Below are PBEsol values of outward shift of the neighbours and maximum gap near the Fermi level for 15 titanium vacancies in crystals that contain oxygen, all calculated with Quantum ESPRESSO 7.5.

| crystal | crystal structure | defect | mean outward shift of neighbours (Å) | max. gap near the Fermi level (eV) |
|---|---|---|---|---|
| TiGeO4 | F-43m | Ti vacancy, cell of 23 atoms | -0.10 | 3.492 |
| BaSrTi2O6 | P4mm | Ti vacancy (site 1 of 2), cell of 29 atoms | 0.11 | 1.697 |
| SrTiO3 | cubic perovskite | Ti vacancy, cell of 34 atoms | 0.12 | 2.332 |
| ZrTi3O8 | Cm | Ti vacancy (site 2 of 3), cell of 35 atoms | 0.14 | 1.424 |
| TiSiO4 | F-43m | Ti vacancy, cell of 23 atoms | 0.14 | 2.853 |
| Ba2SrTi3O9 | Amm2 | Ti vacancy (site 1 of 2), cell of 29 atoms | 0.17 | 2.236 |
| Li2TiO3 | Immm | Ti vacancy, cell of 29 atoms | 0.18 | 2.860 |
| TiO2 | I4_1/amd | Ti vacancy, cell of 29 atoms | 0.19 | 2.114 |
| HfTiO4 | P2_1/m | Ti vacancy, cell of 23 atoms | 0.20 | 2.983 |
| BaTiO3 | R3m | Ti vacancy, cell of 34 atoms | 0.22 | 2.503 |
| TiZnO3 | R-3 | Ti vacancy, cell of 39 atoms | 0.23 | 2.662 |
| BaTi2PbO6 | P4mm | Ti vacancy, cell of 29 atoms | 0.24 | 0.866 |
| MgTiO3 | C2/m | Ti vacancy, cell of 29 atoms | 0.25 | 1.674 |
| LiTi2InO6 | R3 | Ti vacancy (site 1 of 2), cell of 39 atoms | 0.32 | 2.599 |
| ZrTiO4 | Pnc2 | Ti vacancy, cell of 23 atoms | 0.32 | 2.317 |

Within these crystals, the maximum gap near the Fermi level gives little guide to the outward shift of the neighbours. For the Ti vacancy in SrTiO3 and the Ti vacancy in ZrTiO4, the maximum gap near the Fermi level is almost the same, 2.332 eV and 2.317 eV, whereas the outward shift of the neighbours is clearly different, 0.12 Å and 0.32 Å.